## Table of density of states near the Fermi level, lattice parameter a and lattice parameter b for crystals of space group Pmmm that contain hydrogen

Below are 8 crystals of space group Pmmm that contain hydrogen. For each one the density of states near the Fermi level, lattice parameter a and lattice parameter b were calculated with PBEsol, using GPAW 26.7.0.

| crystal | DOS within 0.2 eV of the Fermi level (states/eV per atom) | a (Å) | b (Å) |
|---|---|---|---|
| CdSiH3F3 | 0.1 | 3.48 | 3.6866 |
| TiCdH3F3 | 0.1 | 3.64 | 3.8199 |
| ScCrH2 | 0.4 | 2.97 | 3.1803 |
| CdPbH3F3 | 0.2 | 3.76 | 4.2908 |
| CdSnH3F3 | 0.1 | 3.71 | 4.0863 |
| CdGeH3F3 | 0.1 | 3.52 | 3.8309 |
| ZrTiH2 | 0.6 | 3.02 | 3.0990 |
| ScTaH2 | 0.4 | 3.02 | 3.0223 |

- CdPbH3F3 has the largest lattice parameter a in the table, 3.76 Å. The smallest lattice parameter a belongs to ScCrH2, with 2.97 Å.
- There is a trend. A larger lattice parameter a tends to go with a larger lattice parameter b.
- Compare ScTaH2 and ScCrH2. The lattice parameter a is larger for ScTaH2, 3.02 Å against 2.97 Å. Still, the lattice parameter b of ScTaH2 is smaller, 3.0223 Å against 3.1803 Å.
- The mean lattice parameter a is 3.62 Å for the 5 crystals that contain cadmium. For the others it is 3.00 Å.
- Consider CdSiH3F3 3.48 Å, CdGeH3F3 3.52 Å, CdSnH3F3 3.71 Å, CdPbH3F3 3.76 Å. Only one element is replaced, by the next one down the group. The lattice parameter a goes up every time.